Crystals that contain titanium: transverse speed of sound and formation energy

None of the values in this table are measured. The transverse speed of sound and formation energy of these 7 crystals that contain titanium come from PBE calculations carried out in CP2K 2026.2.

| crystal | structure | transverse speed of sound (km/s) | formation energy (eV/atom) |
|---|---|---|---|
| HfTiCo4Ge4 | Cmmm | 2.7 | -0.263 |
| TiAl3 | Cu3Au type | 4.5 | -0.385 |
| ZrTiC2 | P4/mmm | 5.4 | -0.828 |
| TiTaC2 | P4/mmm | 4.7 | -0.884 |
| Ti2N2O | Cmc2_1 | 3.2 | -1.843 |
| ZrTiPb2O6 | P4/mmm | 3.3 | -2.357 |
| TiSiO4 | Pmc2_1 | 3.5 | -2.845 |

If you look for a link between formation energy and transverse speed of sound in these data, you will not find a clear one. Among the crystals that contain oxygen, of which there are 3, the transverse speed of sound averages 3.3 km/s. The rest of the table averages 4.3 km/s. Of all the crystals listed, ZrTiC2 has the highest transverse speed of sound (5.4 km/s) and HfTiCo4Ge4 the lowest (2.7 km/s).